A table of band gap and mean nearest-neighbour distance for crystals that contain magnesium

This table covers 13 crystals that contain magnesium. The band gap and mean nearest-neighbour distance shown for each were computed with r2SCAN, and the runs were done in VASP.

| crystal | structure | band gap (eV) | mean nearest-neighbour distance (Å) |
|---|---|---|---|
| MgF2 | fluorite | 7.4 | 2.1234 |
| MgZrTiO5 | Amm2 | 3.5 | 1.9617 |
| Na4Mg2SeS3 | Amm2 | 3.0 | 2.6443 |
| Mg2GaAgS4 | I-42m | 2.6 | 2.3579 |
| Mg2In2O5 | P6_3/mmc | 2.0 | 2.0182 |
| MgZn2Te3 | Cm | 1.8 | 2.6714 |
| Mg3AlSi8 | R-3m | 0.0 | 2.5073 |
| Mg2AlPd | F-43m | 0.0 | 2.7741 |
| Ca6MgTl | R-3m | 0.0 | 3.4934 |
| MgAg3 | Cu3Au type | 0.0 | 2.9125 |
| MgMn6GeSn5 | P6mm | 0.0 | 2.7727 |
| Na5Mg | P-62m | 0.0 | 3.5357 |
| MgSn3 | P6_3/mmc | 0.0 | 3.2389 |

On the whole, a larger mean nearest-neighbour distance goes with a smaller band gap, but not in every case. One exception is Na4Mg2SeS3, with a mean nearest-neighbour distance of 2.6443 Å and a band gap of 3.0 eV, compared with Mg2In2O5, with a mean nearest-neighbour distance of 2.0182 Å and a band gap of 2.0 eV. Its mean nearest-neighbour distance is larger, but its band gap is larger. The mean nearest-neighbour distance spans from 1.9617 Å for MgZrTiO5 to 3.5357 Å for Na5Mg.